For 9 point defects in crystals that contain scandium, we calculated the maximum atomic spin moment, defect formation energy and maximum gap near the Fermi level with r2SCAN in the unnamed code, and the results are collected below.

| crystal | crystal structure | defect | max. spin moment of an atom (μB) | defect formation energy (eV) | max. gap near the Fermi level (eV) |
|---|---|---|---|---|---|
| ScGa5N6 | R3 | N interstitial, cell of 25 atoms | 0.32 | 3.342 | 0.7 |
| ScAlN2 | P4/mmm | N interstitial, cell of 33 atoms | 0.16 | 1.591 | 0.4 |
| Sc2AlInO6 | R3 | Al vacancy, cell of 39 atoms | 0.54 | 13.159 | 3.8 |
| Sc2O3 | Ia-3 | Sc interstitial, cell of 41 atoms | 0.17 | 3.615 | 3.7 |
| Sc2InN3 | P-3m1 | N interstitial, +3% biaxial strain in the (0001) plane, cell of 25 atoms | 0.19 | 3.316 | 0.5 |
| YSc4N5 | C2/m | Sc vacancy (site 2 of 2), cell of 49 atoms | 0.42 | 9.950 | 0.7 |
| Y2ScAlO6 | R3 | Y vacancy (site 2 of 2), cell of 39 atoms | 0.58 | 13.406 | 4.8 |
| ScAlBi2O6 | R3 | Al vacancy, cell of 39 atoms | 0.05 | 11.230 | 2.4 |
| ScGaN2 | P-4m2 | N vacancy, cell of 31 atoms | 0.06 | 3.238 | 0.9 |

Of all the entries, the Y vacancy in Y2ScAlO6 comes out with the highest defect formation energy (13.406 eV) and the N interstitial in ScAlN2 with the lowest defect formation energy (1.591 eV). On the whole, crystals with a higher defect formation energy also have a larger maximum gap near the Fermi level, though the trend is not strict. Comparing the N interstitial in ScGa5N6 and the N vacancy in ScGaN2 shows an exception. The defect formation energy is higher for the N interstitial in ScGa5N6 (3.342 eV) than for the N vacancy in ScGaN2 (3.238 eV). The maximum gap near the Fermi level, however, is smaller for the N interstitial in ScGa5N6 (0.7 eV) than for the N vacancy in ScGaN2 (0.9 eV). The mean defect formation energy is 10.353 eV for the 4 crystals that contain oxygen and 4.287 eV for all the others. For the defect energies, the defects are neutral and the pure elements serve as the source and sink of atoms.